### Crystals that contain tellurium compared by shear modulus, bulk modulus and elastic constant C44

The table below lists 11 crystals that contain tellurium with their shear modulus, bulk modulus and elastic constant C44, all of them calculated with PET-OMat-S in UPET.

| crystal | shear modulus (GPa) | bulk modulus (GPa) | C44 (GPa) |
|---|---|---|---|
| Mn2TeS (R3m) | 6.47 | 26.5 | 3.5 |
| Sr3Te2Se (P-6m2) | 19.37 | 33.9 | 19.5 |
| Cd3Hg3Te5Se (P3m1) | 13.06 | 34.1 | 11.3 |
| Mg3HgTe3Se (R3m) | 12.70 | 35.9 | 10.7 |
| MgMnTe2 (R3m) | 11.63 | 37.0 | 9.9 |
| MgZn4Te5 (R3m) | 17.23 | 39.3 | 14.7 |
| Pb5Te4S (I4/mmm) | 19.48 | 39.3 | 10.8 |
| TiNiBi2Te6 (R3) | 12.18 | 43.3 | 11.5 |
| Be2HgTe2S (P3m1) | 16.28 | 48.7 | 22.6 |
| In2Co3Te2 (R-3m) | 39.81 | 71.0 | 49.3 |
| CoNi2TeO6 (R3) | 71.02 | 153.9 | 61.9 |

Of all the crystals here, the elastic constant C44 is highest for CoNi2TeO6 (61.9 GPa) and lowest for Mn2TeS (3.5 GPa). The shear modulus and the elastic constant C44 go the same way on the whole, in that the higher the one, the higher the other, as a rule rather than without fail. Compare Pb5Te4S with Be2HgTe2S. The shear modulus is higher for Pb5Te4S (19.48 GPa against 16.28 GPa), but the elastic constant C44 of Pb5Te4S is lower (10.8 GPa against 22.6 GPa).